Summary of computed effective hole mass and minimum direct gap for crystals that contain indium

Calculations with PBE, carried out in VASP 6.6.1, gave the effective hole mass and minimum direct gap of 19 crystals that contain indium shown in the table.

```json
[
  {"crystal": "Al2InSbAs2", "structure": "Imm2", "hole mass (mₑ)": 0.1, "minimum direct gap (eV)": 0.3},
  {"crystal": "Al3InSb4", "structure": "Amm2", "hole mass (mₑ)": 0.1, "minimum direct gap (eV)": 0.7},
  {"crystal": "Al2InAs3", "structure": "P3m1", "hole mass (mₑ)": 0.1, "minimum direct gap (eV)": 0.6},
  {"crystal": "Ga3In2P5", "structure": "I-4m2", "hole mass (mₑ)": 0.2, "minimum direct gap (eV)": 0.9},
  {"crystal": "AlIn3P4", "structure": "P-43m", "hole mass (mₑ)": 0.2, "minimum direct gap (eV)": 1.1},
  {"crystal": "Al3InAs2P2", "structure": "Pm", "hole mass (mₑ)": 0.2, "minimum direct gap (eV)": 1.2},
  {"crystal": "In5PS4Cl2", "structure": "Amm2", "hole mass (mₑ)": 0.3, "minimum direct gap (eV)": 1.1},
  {"crystal": "Al2In3BN6", "structure": "P3m1", "hole mass (mₑ)": 0.3, "minimum direct gap (eV)": 0.5},
  {"crystal": "Y2Sc2InN5", "structure": "I4/mmm", "hole mass (mₑ)": 0.4, "minimum direct gap (eV)": 0.3},
  {"crystal": "Al5InP6", "structure": "Cm", "hole mass (mₑ)": 0.4, "minimum direct gap (eV)": 1.9},
  {"crystal": "Sc2Al3InN6", "structure": "C2/m", "hole mass (mₑ)": 0.5, "minimum direct gap (eV)": 2.0},
  {"crystal": "InHgAsS3", "structure": "Cc", "hole mass (mₑ)": 0.6, "minimum direct gap (eV)": 1.0},
  {"crystal": "Sc2AlInN4", "structure": "C2/m", "hole mass (mₑ)": 0.7, "minimum direct gap (eV)": 1.8},
  {"crystal": "SrIn2S4", "structure": "Cccm", "hole mass (mₑ)": 0.9, "minimum direct gap (eV)": 2.2},
  {"crystal": "Li2GaInO4", "structure": "P-6m2", "hole mass (mₑ)": 1.5, "minimum direct gap (eV)": 2.0},
  {"crystal": "YAl2In2N5", "structure": "Cm", "hole mass (mₑ)": 1.5, "minimum direct gap (eV)": 1.3},
  {"crystal": "Ga3InO6", "structure": "R3", "hole mass (mₑ)": 1.6, "minimum direct gap (eV)": 2.0},
  {"crystal": "YGa2InO6", "structure": "P-3m1", "hole mass (mₑ)": 2.0, "minimum direct gap (eV)": 2.0},
  {"crystal": "ScInBi2O6", "structure": "R3", "hole mass (mₑ)": 4.3, "minimum direct gap (eV)": 3.2}
]
```

In most cases, a larger effective hole mass was accompanied by a larger minimum direct gap. An exception was Y2Sc2InN5, whose effective hole mass of 0.4 mₑ exceeded the 0.2 mₑ of Ga3In2P5, while its minimum direct gap of 0.3 eV was smaller than the 0.9 eV of Ga3In2P5. For the 4 crystals that contain oxygen, the minimum direct gap averaged 2.3 eV. The other crystals averaged 1.1 eV.